## Calculated effective electron mass, mean nearest-neighbour distance, effective hole mass and density for crystals that contain carbon

This table lists effective electron mass, mean nearest-neighbour distance, effective hole mass and density for 10 crystals that contain carbon, all calculated with rSCAN in VASP.

```
crystal            electron mass (mₑ)  mean nearest-neighbour distance (Å)  hole mass (mₑ)  density (g/cm³)
Li2MgC2O6 (R-3)                  1.82                                 1.48             4.0             2.67
Tl2CO3 (P6_3/mcm)                0.36                                 1.82             0.4             7.83
SiC (zinc blende)                0.29                                 1.88             0.5             3.24
Ti3Si5C8 (P-4)                   0.68                                 1.92             1.6             3.48
TiSiC2 (R3m)                     0.73                                 1.93             1.4             3.55
TiSiC2 (P-4m2)                   0.52                                 1.94             1.2             3.55
HfSiC2 (P3m1)                    0.35                                 1.94             1.0             7.34
Na2PdC2 (P-3m1)                  0.23                                 1.94             0.8             3.29
Hf3Si5C8 (P-4)                   0.50                                 1.95             0.9             6.56
Zr3Si5C8 (P-4)                   0.50                                 1.95             0.8             4.28
```

Roughly speaking, crystals with a larger effective electron mass tend to have a larger effective hole mass too. It doesn't hold for Tl2CO3 compared with Na2PdC2. Its effective electron mass is larger (0.36 mₑ against 0.23 mₑ), yet its effective hole mass, at 0.4 mₑ, is smaller than that of Na2PdC2, at 0.8 mₑ. Li2MgC2O6 has the largest effective hole mass here, 4.0 mₑ. At the other end is Tl2CO3, with 0.4 mₑ. In the series Ti3Si5C8 1.6 mₑ, Zr3Si5C8 0.8 mₑ, Hf3Si5C8 0.9 mₑ, only one element changes down its group, but effective hole mass goes up and down.